## Crystals that contain molybdenum: computed net spin moments per atom

Below you will find net spin moments per atom of 8 crystals that contain molybdenum. The numbers come from PBEsol calculations run in ABINIT. Unlike the other columns, mean atomic mass follows from the chemical formula alone.

```
crystal	structure	net moment per atom (μB)	mean atomic mass (u)
V3MoSe8	C2/m	0.280	73.4
BaMoP2O8	C2/m	0.167	35.3
Au4Mo	C2/m	0.000	176.8
CrMoN2	P4/mmm	0.490	44.0
Co2MoGe	Heusler	0.611	71.6
Ag6Mo	Fm-3m	0.578	106.2
Ba2FeMoO6	Fm-3m	0.400	52.2
MoSe2	Pa-3	0.617	84.6
```

For net spin moment per atom, the range runs from 0.000 μB for Au4Mo up to 0.617 μB for MoSe2. We could not find any clear link between net spin moment per atom and mean atomic mass in these results.